Lattice parameter b and band gap of crystals of space group P2 that contain oxygen

The table below gives the calculated lattice parameter b and band gap of 10 crystals of space group P2 that contain oxygen, obtained with PBE in VASP.

| crystal | b (Å) | band gap (eV) |
|---|---|---|
| ZrHf2MoO8 | 5.6744 | 0.000 |
| HfSiO4 | 5.6124 | 4.793 |
| InCuW2O8 | 5.8993 | 0.574 |
| HfSiSnO6 | 6.3559 | 3.373 |
| HfTiSi2O8 | 5.2894 | 2.526 |
| Co2WMoO8 | 5.7169 | 0.000 |
| LuTa2AlO8 | 5.6925 | 3.622 |
| MgZnMo2O8 | 5.7975 | 2.357 |
| HfTiVMoO8 | 5.5106 | 0.000 |
| Hf2SiPbO8 | 5.6845 | 1.995 |

The values give no clear sign that lattice parameter b and band gap are connected in this set. The lattice parameter b ranges from 5.2894 Å for HfTiSi2O8 to 6.3559 Å for HfSiSnO6. Whether each of these crystals can actually be made is not something these calculations show. Some exist only on paper.